Computed volume per atom and density for crystals that contain bromine

For 15 crystals that contain bromine, the following table gives the volume per atom and density as calculated with PBE in VASP 6.6.1. Keep in mind that the mean atomic mass column is taken from the formula, not from the calculations.

```
crystal          structure  mean atomic mass (u)  volume per atom (Å³)  density (g/cm³)
H3BrO                  R3m                 19.79                 15.67              2.1
Si2Br3              P6/mmm                 59.18                 35.21              2.8
RbBr                    Cm                 82.69                 43.26              3.2
GeBr5                P-62m                 78.69                 38.28              3.4
Be2Br3                  Cm                 51.55                 21.85              3.9
Bi3Br2               P-6m2                157.35                 65.08              4.0
La3Si2Br            P6/mmm                 92.13                 36.20              4.2
B5Br3                Pm-3m                 36.72                 13.43              4.5
TiBr3           Cu3Au type                 71.89                 23.82              5.0
CdBr                 Fd-3m                 96.16                 27.34              5.8
TlHgBr3   cubic perovskite                128.94                 35.26              6.1
SbBr             CsCl type                100.83                 26.70              6.3
MoBr3                 Fmmm                 83.92                 21.06              6.6
OsBr2             P6_3/mmc                116.68                 27.73              7.0
Tl2Br                 R-3m                162.89                 34.28              7.9
```

If you sort the crystals by density, the mean atomic mass generally climbs along with it, if not at every single step. Not every crystal fits, though. MoBr3 has a higher density than Bi3Br2 (6.6 g/cm³ against 4.0 g/cm³), yet a lower mean atomic mass (83.92 u against 157.35 u). The heavier atoms of Bi3Br2 would suggest a higher density, yet it is less dense than MoBr3. The explanation lies in the volume per atom: 65.08 Å³ for Bi3Br2 and 21.06 Å³ for MoBr3. As density is mean atomic mass over volume per atom, the larger volume decides the outcome. Looking down the density column, the largest value belongs to Tl2Br (7.9 g/cm³) and the smallest to H3BrO (2.1 g/cm³).